## Effective hole mass and longitudinal speed of sound of crystals that contain zinc

Computed with LDA (unnamed code): effective hole mass and longitudinal speed of sound for 9 crystals that contain zinc. These results say nothing about whether each crystal can be synthesised, and a few of them exist only on paper.

```json
[
  {"crystal": "Zn5CdTe6", "structure": "C222", "hole mass (mₑ)": 0.231, "longitudinal speed of sound (km/s)": 3.825},
  {"crystal": "Zn4TeSe2S", "structure": "I-42m", "hole mass (mₑ)": 0.255, "longitudinal speed of sound (km/s)": 4.519},
  {"crystal": "Zn6TeSe3S2", "structure": "P3m1", "hole mass (mₑ)": 0.259, "longitudinal speed of sound (km/s)": 4.604},
  {"crystal": "Zn6SnO8", "structure": "Fm-3m", "hole mass (mₑ)": 0.797, "longitudinal speed of sound (km/s)": 6.081},
  {"crystal": "ZnCd2Te2Se", "structure": "Imm2", "hole mass (mₑ)": 0.128, "longitudinal speed of sound (km/s)": 3.579},
  {"crystal": "ZnO", "structure": "wurtzite", "hole mass (mₑ)": 0.438, "longitudinal speed of sound (km/s)": 6.044},
  {"crystal": "Zn2HgSeS2", "structure": "Cm", "hole mass (mₑ)": 0.190, "longitudinal speed of sound (km/s)": 4.252},
  {"crystal": "Zn2Cd4Te4SeS", "structure": "C2", "hole mass (mₑ)": 0.139, "longitudinal speed of sound (km/s)": 3.642},
  {"crystal": "Mg2ZnCd2HgTe6", "structure": "C2", "hole mass (mₑ)": 0.195, "longitudinal speed of sound (km/s)": 3.378}
]
```

Crystals with a larger effective hole mass mostly have a higher longitudinal speed of sound too. Mg2ZnCd2HgTe6 and Zn2Cd4Te4SeS go against this: Mg2ZnCd2HgTe6 has the larger effective hole mass (0.195 mₑ vs 0.139 mₑ), yet its longitudinal speed of sound is lower (3.378 km/s vs 3.642 km/s). Mean longitudinal speed of sound: 3.925 km/s for the 6 crystals that contain tellurium, 5.459 km/s for the others. Zn6SnO8 has the highest longitudinal speed of sound (6.081 km/s), Mg2ZnCd2HgTe6 the lowest (3.378 km/s).